Electron affinity, ionisation energy and band gap of films that contain antimony

We calculated the electron affinity, ionisation energy and band gap of 7 films that contain antimony with r2SCAN+D4, using VASP 6.6.1, and list them in the table. Before these calculations, the structures were relaxed with PBE, which is not the method used for the values themselves.

```
crystal              crystal structure                    film  electron affinity (eV)  ionisation energy (eV)  band gap (eV)
GaInSb2(11-20)                    P3m1                   6.8 Å                    4.37                    5.11          0.741
Al2SbP(110)                          –  8 Å, Sb at the surface                    4.19                    4.58          0.388
Al4SbAs2P(11-20)                     –  8 Å, Sb at the surface                    4.19                    5.41          1.220
Al5SbAsP3(100)                       –  8 Å, Sb at the surface                    4.17                    5.69          1.516
Al8BiSbAs4P2(11-20)                  –  8 Å, Bi at the surface                    4.07                    5.24          1.169
Ga3Sb2As(11-20)                   P3m1                   4.3 Å                    3.87                    5.19          1.317
Ga2InSb2As(11-20)                 P3m1                   4.4 Å                    3.81                    5.22          1.410
```

Among these crystals, Al2SbP(110) has the lowest ionisation energy, 4.58 eV, and Al5SbAsP3(100) the highest, 5.69 eV. The ionisation energy and the band gap largely go together: a higher ionisation energy usually comes with a larger band gap. One exception is Al4SbAs2P(11-20), which has a higher ionisation energy than Ga2InSb2As(11-20) (5.41 eV against 5.22 eV) but a smaller band gap (1.220 eV against 1.410 eV).